This table covers 8 crystals that contain aluminium. For each it gives elastic constant C12, electron–phonon coupling constant and Drude plasma energy, as calculated with r2SCAN using the unnamed plane-wave code.

```
crystal            C12 (GPa)  electron–phonon coupling λ  Drude plasma energy (eV)
AlGaNi2 (Heusler)        162                       0.356                       7.3
AlGaCo2 (Heusler)        156                       0.075                       4.0
Al2NiRu (Heusler)        153                       0.167                       4.9
Al2CuRu (P4/mmm)         126                       0.292                       5.8
AlCuPt (P3m1)            125                       0.389                       7.1
AlNiRh (P3m1)            122                       0.220                       5.5
AlAg (NiAs type)          93                       0.450                       7.1
BaAlSi (P-6m2)            31                       0.761                       3.4
```

The electron–phonon coupling constant and the elastic constant C12 tend to run opposite. A larger electron–phonon coupling constant usually comes with a lower elastic constant C12. One exception is AlGaNi2 against Al2NiRu. AlGaNi2 has the larger electron–phonon coupling constant (0.356 against 0.167), but its elastic constant C12 is higher: 162 GPa against 153 GPa.

At 162 GPa, the elastic constant C12 of AlGaNi2 is the highest here. The elastic constant C12 of BaAlSi, 31 GPa, is the lowest. Of these crystals, 3 contain nickel. Their mean elastic constant C12 is 146 GPa, against 106 GPa for the others.